Films with (001) faces: surface energy, mean nearest-neighbour distance and net spin moment per atom

The table below lists the surface energy, mean nearest-neighbour distance and net spin moment per atom of 6 films with (001) faces. All values were calculated with PBE in Quantum ESPRESSO.

| crystal | crystal structure | film | surface energy (J/m²) | mean nearest-neighbour distance (Å) | net moment per atom (μB) |
|---|---|---|---|---|---|
| Co5Ru(001) | P2/m | 12.4 Å | 2.170 | 2.4772 | 1.51 |
| Fe3Ni2(001) | Immm | 13.3 Å | 2.187 | 2.4517 | 1.88 |
| Co(001) | Fd-3m | 7.6 Å | 2.418 | 2.3424 | 1.80 |
| Ni3Pd2(001) | Immm | 13.5 Å | 1.552 | 2.4982 | 0.57 |
| Mg2MnB6(001) | C2/m | 18.6 Å | 1.736 | 1.9268 | 0.29 |
| MnS(001) | rock salt | 15.3 Å | 0.337 | 2.5248 | 2.30 |

I found that a higher surface energy usually went together with a smaller mean nearest-neighbour distance. This did not hold for Fe3Ni2(001) and Mg2MnB6(001). The surface energy of Fe3Ni2(001) was higher, 2.187 J/m² against 1.736 J/m², yet its mean nearest-neighbour distance was larger, 2.4517 Å against 1.9268 Å.